# Distance to the site's neighbours and change in volume per atom for a set of titanium-doped crystals that contain selenium

Using MACE with MACE-MPA-0+D3(BJ), I obtained distance to the site's neighbours and change in volume per atom for 6 titanium-doped crystals that contain selenium. These are listed in the table.

```
crystal       crystal structure                      defect  mean distance to neighbours (Å)  change in volume (%)
Sb3AsTe2Se3S                 Cm  Ti-doped, cell of 30 atoms                           2.6802                -1.987
InSe                        R3m  Ti-doped, cell of 28 atoms                           2.6088                -4.984
HfPtSnSe6                  P3m1  Ti-doped, cell of 36 atoms                           2.5695                -2.967
WMoSe2S2                   P3m1  Ti-doped, cell of 24 atoms                           2.4636                 0.021
InCuSe2                   I-42d  Ti-doped, cell of 32 atoms                           2.4522                -1.282
Sb2SeSI2                 P2_1/m  Ti-doped, cell of 24 atoms                           2.3680                -0.277
```

The largest value of distance to the site's neighbours in this set, 2.6802 Å, is that of Ti-doped Sb3AsTe2Se3S. The smallest, 2.3680 Å, is that of Ti-doped Sb2SeSI2. As a rule, the distance to the site's neighbours is smaller where the change in volume per atom is larger, though not in every case. This does not hold for Ti-doped Sb3AsTe2Se3S and Ti-doped InSe. Although Ti-doped Sb3AsTe2Se3S has the larger change in volume per atom (-1.987 % against -4.984 %), its distance to the site's neighbours of 2.6802 Å is larger than that of Ti-doped InSe, 2.6088 Å.